### Computed maximum shift of a host atom, outward shift of the neighbours and defect formation energy of point defects in crystals that contain carbon

Here we look at 12 point defects in crystals that contain carbon. For each one the table gives maximum shift of a host atom, outward shift of the neighbours and defect formation energy, calculated with PBE using the unnamed code.

| crystal | crystal structure | defect | max. shift of a host atom (Å) | mean outward shift of neighbours (Å) | defect formation energy (eV) |
|---|---|---|---|---|---|
| Zr3CN | R3c | C-on-N antisite, cell of 30 atoms | 0.03 | 0.017 | 1.86 |
| Nb3CN2 | Amm2 | C vacancy, cell of 29 atoms | 0.04 | 0.035 | 1.56 |
| Ti3CN2 | P-3m1 | Ti vacancy (next to 6 N), cell of 23 atoms | 0.08 | 0.080 | 3.96 |
| Nb4PC2S | P-6m2 | C vacancy, +2.4% biaxial strain in the (0001) plane, cell of 31 atoms | 0.08 | 0.029 | 1.39 |
| TaNb3C3 | R3m | Ta vacancy, +1.5% biaxial strain in the (0001) plane, cell of 27 atoms | 0.12 | -0.002 | 4.26 |
| TiSiC2 | Cm | C vacancy (site 6 of 10), cell of 39 atoms | 0.12 | -0.089 | 1.85 |
| Si4SnC5 | I-4m2 | C vacancy (site 3 of 3), cell of 49 atoms | 0.21 | -0.065 | 1.46 |
| V3Al3C4O4 | Pm | V vacancy (next to 2 C and 3 O), cell of 27 atoms | 0.22 | 0.111 | 0.62 |
| Si4GeSnC4 | Cm | C vacancy (site 1 of 4), cell of 29 atoms | 0.22 | -0.068 | 0.88 |
| Si2C | P3m1 | C-on-Si antisite (next to 4 C), cell of 24 atoms | 0.23 | -0.220 | 3.85 |
| VSiC2 | P3m1 | Si vacancy (site 1 of 2), cell of 31 atoms | 0.26 | 0.250 | 5.82 |
| Ge3C | P2/m | C vacancy, cell of 31 atoms | 1.73 | 0.248 | 0.37 |

The maximum shift of a host atom and the defect formation energy show no clear relation in this table. The highest defect formation energy in this set belongs to the Si vacancy in VSiC2, and the lowest defect formation energy belongs to the C vacancy in Ge3C. Their values are 5.82 eV and 0.37 eV.